**Calculated density and mean nearest-neighbour distance for crystals of space group Pm**

Below, the density and mean nearest-neighbour distance are listed for 9 crystals of space group Pm. These values were obtained from calculations with PET-MAD-S 1.6+D3(BJ) in UPET 0.3.1. The mean atomic mass is not a result of the calculations but follows directly from the formula.

```
crystal      density (g/cm³)  mean atomic mass (u)  mean nearest-neighbour distance (Å)
YAlGa3In3N8              6.0                  48.8                                1.992
GaInSe2                  5.3                  85.6                                2.496
InSbSe                   5.3                 105.2                                2.694
Al2Ga2BiAs3              5.3                  78.4                                2.485
Sb8Se5S7                 5.1                  79.7                                2.553
HfSi4GeN8                4.9                  34.0                                1.752
ScAlB2N4                 3.7                  18.7                                1.640
ScAl3N4                  3.4                  22.7                                1.898
Mg3ZnSeS3                2.9                  39.2                                2.399
```

The mean atomic mass and the mean nearest-neighbour distance broadly rise together: the crystals with a higher mean atomic mass mostly have a larger mean nearest-neighbour distance. This does not hold for YAlGa3In3N8 and Mg3ZnSeS3. The mean atomic mass of YAlGa3In3N8 is higher (48.8 u against 39.2 u), but its mean nearest-neighbour distance is smaller, at 1.992 Å against 2.399 Å. Of all crystals listed, InSbSe has the largest mean nearest-neighbour distance, at 2.694 Å, and ScAlB2N4 the smallest, at 1.640 Å.